The table below lists the density of states near the Fermi level and net spin moment per atom of 11 single layers, all calculated with PBE in FLEUR.

| crystal | DOS within 0.2 eV of the Fermi level (states/eV per atom) | net moment per atom (μB) |
|---|---|---|
| MnSeS | 0.33 | 0.953 |
| MnGaBiTe4 | 0.37 | 0.645 |
| HfMnPTe2 | 0.42 | 0.636 |
| VPt2Te6 | 0.46 | 0.177 |
| VPtSe2S2 | 0.37 | 0.172 |
| NbCrS4 | 0.39 | 0.163 |
| VPt2Se6 | 0.56 | 0.119 |
| Hf2VS6 | 0.48 | 0.111 |
| VPt2S6 | 0.41 | 0.111 |
| VWTeSe3 | 0.49 | 0.110 |
| ZrMoTe2Se2 | 0.66 | 0.036 |

Across the table, net spin moments per atom run from 0.036 μB for ZrMoTe2Se2 to 0.953 μB for MnSeS. Crystals with a larger net spin moment per atom tend to have a lower density of states near the Fermi level. HfMnPTe2 and VPtSe2S2 do not fit the pattern. The net spin moment per atom of HfMnPTe2, 0.636 μB, is larger than that of VPtSe2S2, 0.172 μB, but its density of states near the Fermi level is higher: 0.42 states/eV per atom versus 0.37 states/eV per atom. The 3 crystals that contain manganese have a mean net spin moment per atom of 0.745 μB, against 0.125 μB for the rest.